The table lists the maximum zone-centre phonon frequency without LO shift, elastic constant C33 and elastic constant C11 of 8 crystals of space group R-3m that contain oxygen, calculated with MACE-MPA-0 in MACE 0.3.16. The column of mean atomic mass follows from composition alone.

| crystal | max. phonon at Γ, no LO shift (cm⁻¹) | mean atomic mass (u) | C33 (GPa) | C11 (GPa) |
|---|---|---|---|---|
| K2SrC2O6 | 1371.02 | 26.0 | 41 | 100.20 |
| Ti2CO | 555.94 | 30.9 | 378 | 391.28 |
| Zr2HfSiO8 | 835.16 | 43.1 | 316 | 311.55 |
| Zr2CO | 531.16 | 52.6 | 385 | 357.43 |
| Sn2SO3 | 488.68 | 52.9 | 137 | 105.60 |
| Ba2HgB2O6 | 1113.89 | 53.9 | 75 | 113.86 |
| InCu3O2 | 609.93 | 56.2 | 43 | 59.45 |
| Hf2CO | 453.52 | 96.2 | 386 | 381.41 |

In most cases, a higher maximum zone-centre phonon frequency without LO shift goes with a lower elastic constant C33. The tendency does not hold for Ti2CO and Sn2SO3. Although Ti2CO has the higher maximum zone-centre phonon frequency without LO shift, 555.94 cm⁻¹ compared with 488.68 cm⁻¹, its elastic constant C33 of 378 GPa is higher than the 137 GPa of Sn2SO3.